## Sheets that contain gallium compared by electron affinity and ionisation energy

For 6 sheets that contain gallium, the electron affinity and ionisation energy below were calculated with HSEsol in VASP 6.6.1. A separate method, PBEsol, was used to relax the structures first.

| crystal | electron affinity (eV) | ionisation energy (eV) |
|---|---|---|
| GaTe | 3.632 | 5.80 |
| GaInS2 | 3.990 | 6.95 |
| Ga2SeS | 3.521 | 6.58 |
| GaInSeS | 4.152 | 6.42 |
| GaCl3 | 3.468 | 8.93 |
| AlGaPBr | 4.827 | 5.78 |

The electron affinity ranges from 3.468 eV for GaCl3 to 4.827 eV for AlGaPBr. Where the electron affinity is larger, the ionisation energy tends to be lower. GaInS2 and GaTe go against it. Although the electron affinity of GaInS2 (3.990 eV) is larger than that of GaTe (3.632 eV), its ionisation energy (6.95 eV) is higher than the 5.80 eV of GaTe. With almost equal electron affinity, 3.521 eV for Ga2SeS and 3.468 eV for GaCl3, the two still differ clearly in ionisation energy, 6.58 eV against 8.93 eV.